**The band gaps of crystals that contain sodium**

Using Quantum ESPRESSO at the PW91 level, we have calculated the band gaps of 9 crystals that contain sodium, and the table below sets them side by side. Before these calculations were made, the crystal structures had been relaxed with a different method, PBEsol. The mean atomic mass listed in the table follows from the formula of each crystal and does not depend on the calculations.

| crystal | structure | mean atomic mass (u) | band gap (eV) |
|---|---|---|---|
| Na2MgCl4 | Pbam | 30.30 | 5.1 |
| Na2MgPb | P6_3/mmc | 69.37 | 0.0 |
| NaCl | rock salt | 29.22 | 5.2 |
| NaSn3 | Cu3Au type | 94.78 | 0.0 |
| NaSbTe2 | R-3m | 99.99 | 0.7 |
| Na2CdCl4 | Pbam | 42.88 | 3.7 |
| Na4MgCdCl8 | P2/m | 36.59 | 4.1 |
| Rb4KNaAu2O2 | P4/mmm | 82.99 | 0.4 |
| Na2TaNbO6 | P4/mmm | 41.58 | 1.7 |

In most cases, a crystal with a higher mean atomic mass has a smaller band gap, though this should be read as a tendency rather than a strict rule. The tendency does not hold for NaSbTe2 and Na2MgPb. With a higher mean atomic mass (99.99 u against 69.37 u), NaSbTe2 still has a larger band gap (0.7 eV against 0.0 eV). Among the crystals, 4 contain chlorine. Their band gap averages 4.5 eV, and that of the others averages 0.6 eV.